Here you will find 9 point defects in crystals that contain silicon, each with its change in volume per atom, distance to the site's neighbours and maximum gap near the Fermi level. None of these values are measured. They come from PBE calculations run in VASP.

```
crystal     crystal structure                                             defect  change in volume (%)  mean distance to neighbours (Å)  max. gap near the Fermi level (eV)
CaSiSnO5                 C2/c                         Ge-doped, cell of 32 atoms                −2.995                            1.945                               3.217
SiC                    P6_3mc  6.25% N, −1.5% biaxial strain in the (0001) plane                −0.282                            1.916                               1.720
ZrSi2Ge3N8               Imm2                         Sn-doped, cell of 28 atoms                 2.609                            2.142                               1.516
TiSiC2                 P6_3mc                                           12.5% Sb                 2.969                            2.128                               1.017
ZrSiC2                   P3m1                         Ta-doped, cell of 32 atoms                −0.886                            2.062                               0.609
SiSn3O8                  Cmmm                         Bi-doped, cell of 24 atoms                 3.457                            2.200                               0.591
VCoSi            half-Heusler                         Sn-doped, cell of 24 atoms                 2.875                            2.458                               0.568
Be2SiGeAs4                I-4                         Al-doped, cell of 40 atoms                 0.394                            2.455                               0.565
Si                    diamond                                           1.85% Al                 0.566                            2.428                               0.519
```

As a rule, the distance to the site's neighbours is smaller where the maximum gap near the Fermi level is larger. This is a tendency, not a strict law. Sn-doped ZrSi2Ge3N8 and Ta-doped ZrSiC2 are an example where the tendency fails: the maximum gap near the Fermi level of Sn-doped ZrSi2Ge3N8 is larger (1.516 eV against 0.609 eV), and still its distance to the site's neighbours, 2.142 Å, is larger than the 2.062 Å found for Ta-doped ZrSiC2. Sn-doped VCoSi and Si with 1.85% Al also go against the tendency. The maximum gap near the Fermi level of Sn-doped VCoSi is 0.568 eV and that of Si with 1.85% Al is 0.519 eV, while their distances to the site's neighbours are 2.458 Å and 2.428 Å, so the distance to the site's neighbours of Sn-doped VCoSi is larger.